### Calculated maximum atomic spin moment and mean nearest-neighbour distance of films with (11-20) faces

For 6 films with (11-20) faces, the maximum atomic spin moment and mean nearest-neighbour distance were calculated with PBE using VASP and are given below.

| crystal | crystal structure | film | max. spin moment of an atom (μB) | mean nearest-neighbour distance (Å) |
|---|---|---|---|---|
| FeNi(11-20) | WC type | 8.8 Å | 3.0 | 2.454 |
| KNdO2(11-20) | R-3m | 3.6 Å | 2.8 | 2.266 |
| CrAuS2(11-20) | R-3m | 5.3 Å | 3.0 | 2.309 |
| EuGe2(11-20) | P6/mmm | 11.0 Å | 6.6 | 2.750 |
| Ta5V2N7(11-20) | – | 10 Å, V at the surface | 1.3 | 2.138 |
| Mn2BiSb(11-20) | P-6m2 | 6.3 Å | 3.7 | 2.761 |

The mean nearest-neighbour distance ranges from 2.138 Å for Ta5V2N7(11-20) to 2.761 Å for Mn2BiSb(11-20). A larger maximum atomic spin moment is in general accompanied by a larger mean nearest-neighbour distance. An exception is formed by EuGe2(11-20) and Mn2BiSb(11-20): EuGe2(11-20) has the larger maximum atomic spin moment (6.6 μB against 3.7 μB), yet its mean nearest-neighbour distance is smaller (2.750 Å against 2.761 Å).